Crystals of space group P4/mmm that contain nitrogen: mean nearest-neighbour distance and lattice parameter c

The table lists the mean nearest-neighbour distance and lattice parameter c of 6 crystals of space group P4/mmm that contain nitrogen, calculated with RPBE in Quantum ESPRESSO 7.5.

```
crystal  mean nearest-neighbour distance (Å)  c (Å)
HfGeN2                                2.2922   4.64
YScN2                                 2.3744   4.75
ZrMoN2                                2.2390   4.49
ScInN2                                2.3119   4.68
ZrHfN2                                2.2938   4.59
HfTiN2                                2.2156   4.43
```

Of all entries, YScN2 has the largest mean nearest-neighbour distance (2.3744 Å) and HfTiN2 the smallest mean nearest-neighbour distance (2.2156 Å). Compared pair by pair, the crystal whose mean nearest-neighbour distance is larger usually has the larger lattice parameter c too. ZrHfN2 and HfGeN2 run counter to this tendency. The mean nearest-neighbour distance of ZrHfN2 (2.2938 Å) exceeds that of HfGeN2 (2.2922 Å), whereas the lattice parameter c of ZrHfN2 (4.59 Å) is smaller than that of HfGeN2 (4.64 Å).